### Calculated change in volume per atom and substitution energy of point defects in crystals that contain tantalum

What follows are 13 point defects in crystals that contain tantalum with their change in volume per atom and substitution energy. Every value comes from our own SevenNet-0 calculations in SevenNet.

| crystal | crystal structure | defect | change in volume (%) | substitution energy (eV) |
|---|---|---|---|---|
| TaNbP2 | P-6m2 | V-doped, cell of 36 atoms | -0.71 | 0.300 |
| TaNb3N4 | P-6m2 | F-doped, cell of 32 atoms | 2.25 | -0.678 |
| TaNb3C4 | Pm-3m | W-doped, cell of 32 atoms | -0.39 | 1.876 |
| TaWN2 | Pmm2 | Hf-doped, cell of 32 atoms | 0.27 | -1.361 |
| BaSrTa2O6 | P4/mmm | N-doped, cell of 40 atoms | 0.12 | 1.857 |
| Ta2NbAl12W | Pmmm | Zn-doped, cell of 32 atoms | 0.02 | 0.732 |
| Zr2Ta5C7 | R-3m | B-doped, cell of 42 atoms | 0.43 | -0.181 |
| TaNbN2 | P-6m2 | Hf-doped, cell of 32 atoms | 0.52 | -0.957 |
| TaNbCr4 | F-43m | Mn-doped, cell of 24 atoms | -1.49 | 0.993 |
| Ti3Ta2Si3 | Ama2 | Sb-doped, cell of 32 atoms | 1.89 | 1.312 |
| TaNb2N3 | P-6m2 | P-doped, cell of 24 atoms | 3.97 | 2.635 |
| TaNbC2 | Pmm2 | O-doped, cell of 32 atoms | -0.10 | -2.783 |
| LaTa3O9 | C2/m | Cl-doped, cell of 26 atoms | 3.73 | 2.692 |

Plotting the substitution energy against the change in volume per atom for this set gives no clear pattern.

The defect energies refer to neutral defects, with atoms exchanged with the pure elements.